Calculated density of states near the Fermi level, defect formation energy and outward shift of the neighbours of gallium vacancies

The following table holds the density of states near the Fermi level, defect formation energy and outward shift of the neighbours of 9 gallium vacancies. All values come from calculations with r2SCAN in the unnamed plane-wave code.

```json
[
  {"crystal": "GaInTe2", "crystal structure": "P4/mmm", "defect": "Ga vacancy, cell of 31 atoms", "DOS within 0.4 eV of the Fermi level (states/eV per atom)": 0.382, "defect formation energy (eV)": 0.3, "mean outward shift of neighbours (Å)": 0.08},
  {"crystal": "Th2Ga", "crystal structure": "I4/mcm", "defect": "Ga vacancy, cell of 23 atoms", "DOS within 0.4 eV of the Fermi level (states/eV per atom)": 0.990, "defect formation energy (eV)": 0.7, "mean outward shift of neighbours (Å)": 0.02},
  {"crystal": "NaLiGa8", "crystal structure": "C2/m", "defect": "Ga vacancy (site 4 of 4), cell of 29 atoms", "DOS within 0.4 eV of the Fermi level (states/eV per atom)": 0.258, "defect formation energy (eV)": 0.8, "mean outward shift of neighbours (Å)": -0.10},
  {"crystal": "Sr2AlGa3Au4", "crystal structure": "P-4m2", "defect": "Ga vacancy (5-fold site), cell of 29 atoms", "DOS within 0.4 eV of the Fermi level (states/eV per atom)": 0.425, "defect formation energy (eV)": 1.2, "mean outward shift of neighbours (Å)": -0.07},
  {"crystal": "Ga4In2Sb5As", "crystal structure": "Pm", "defect": "Ga vacancy (site 3 of 4), cell of 23 atoms", "DOS within 0.4 eV of the Fermi level (states/eV per atom)": 0.148, "defect formation energy (eV)": 2.0, "mean outward shift of neighbours (Å)": -0.51},
  {"crystal": "ScAl2GaP4", "crystal structure": "P4/mmm", "defect": "Ga vacancy, +3% biaxial strain in the (001) plane, cell of 31 atoms", "DOS within 0.4 eV of the Fermi level (states/eV per atom)": 0.335, "defect formation energy (eV)": 2.2, "mean outward shift of neighbours (Å)": 0.08},
  {"crystal": "Ga2In2Sb3As", "crystal structure": "R3m", "defect": "Ga vacancy (next to 1 As and 3 Sb), cell of 31 atoms", "DOS within 0.4 eV of the Fermi level (states/eV per atom)": 0.250, "defect formation energy (eV)": 2.8, "mean outward shift of neighbours (Å)": -0.18},
  {"crystal": "Nb3Ga", "crystal structure": "Pm-3n", "defect": "Ga vacancy, cell of 31 atoms", "DOS within 0.4 eV of the Fermi level (states/eV per atom)": 1.183, "defect formation energy (eV)": 3.1, "mean outward shift of neighbours (Å)": 0.01},
  {"crystal": "Ga5PN4", "crystal structure": "R3m", "defect": "Ga vacancy (site 2 of 5), cell of 29 atoms", "DOS within 0.4 eV of the Fermi level (states/eV per atom)": 0.264, "defect formation energy (eV)": 6.2, "mean outward shift of neighbours (Å)": 0.26}
]
```

Comparing the density of states near the Fermi level with the defect formation energy, we see no consistent pattern. The defect formation energy is highest for the Ga vacancy in Ga5PN4, at 6.2 eV, and lowest for the Ga vacancy in GaInTe2, at 0.3 eV. Each defect is neutral, and its energy takes the pure elements as the source and sink of the exchanged atoms.